Calculated formation energy and Fermi velocity of crystals of space group R-3m that contain selenium

In this exercise we work with 6 crystals of space group R-3m that contain selenium, whose formation energy and Fermi velocity were computed at the PBE level in CP2K. Mean atomic masses need no calculation of this kind, since they follow from the formula.

```json
[
  {"crystal": "ZnCdSe2", "formation energy (eV/atom)": -0.427, "mean atomic mass (u)": 83.9, "mean Fermi velocity (×10⁵ m/s)": 4.08},
  {"crystal": "Cd2TeSe", "formation energy (eV/atom)": -0.366, "mean atomic mass (u)": 107.8, "mean Fermi velocity (×10⁵ m/s)": 4.51},
  {"crystal": "MnCuSe2", "formation energy (eV/atom)": -0.338, "mean atomic mass (u)": 69.1, "mean Fermi velocity (×10⁵ m/s)": 6.92},
  {"crystal": "HgSnSe2", "formation energy (eV/atom)": -0.245, "mean atomic mass (u)": 119.3, "mean Fermi velocity (×10⁵ m/s)": 6.32},
  {"crystal": "ZnHgSe2", "formation energy (eV/atom)": -0.208, "mean atomic mass (u)": 106.0, "mean Fermi velocity (×10⁵ m/s)": 4.71},
  {"crystal": "HgAsSe2", "formation energy (eV/atom)": -0.047, "mean atomic mass (u)": 108.4, "mean Fermi velocity (×10⁵ m/s)": 7.12}
]
```

Of all entries, HgAsSe2 shows the highest formation energy (-0.047 eV/atom), while ZnCdSe2 shows the lowest (-0.427 eV/atom). Fermi velocity and formation energy tend to move together here, a higher Fermi velocity mostly coming with a higher formation energy. MnCuSe2 runs against this trend. Its Fermi velocity is higher than that of ZnHgSe2 (6.92 ×10⁵ m/s against 4.71 ×10⁵ m/s), yet its formation energy is lower (-0.338 eV/atom against -0.208 eV/atom). Among the crystals, 3 contain mercury. Their mean formation energy is -0.167 eV/atom, while that of the others is -0.377 eV/atom.